# Calculated maximum zone-centre phonon frequency without LO shift and elastic constant C33 for crystals of space group I4/mmm

This page collects the calculated maximum zone-centre phonon frequency without LO shift and elastic constant C33 of 16 crystals of space group I4/mmm, obtained with EAM in LAMMPS.

| crystal | max. phonon at Γ, no LO shift (cm⁻¹) | C33 (GPa) |
|---|---|---|
| Ti3Co4 | 288.2 | 158.76 |
| Ni2Pd | 251.1 | 180.52 |
| TaCo2W2 | 224.1 | 250.29 |
| AgW4 | 199.1 | 276.68 |
| TaW5Mo2 | 264.8 | 450.73 |
| Co2NiPt | 280.1 | 241.88 |
| TaMo2 | 226.3 | 370.94 |
| AgPd3 | 206.0 | 203.59 |
| Ta8Co | 165.3 | 241.12 |
| TiMo8 | 279.7 | 408.95 |
| Al2CoNi | 374.7 | 257.75 |
| CoNi2Pd | 279.0 | 203.15 |
| Fe2PdPt | 247.4 | 201.45 |
| Fe2NiPt | 268.9 | 213.75 |
| Co2NiCu | 309.8 | 213.77 |
| Co3Ag | 261.3 | 196.67 |

- At 450.73 GPa, the elastic constant C33 of TaW5Mo2 is the highest in the table. At 158.76 GPa, that of Ti3Co4 is the lowest.
- No clear trend connects maximum zone-centre phonon frequency without LO shift with elastic constant C33 in this table.
- The maximum zone-centre phonon frequency without LO shift of TiMo8 and of CoNi2Pd is almost equal, 279.7 cm⁻¹ and 279.0 cm⁻¹, yet the elastic constant C33 differs clearly, 408.95 GPa against 203.15 GPa.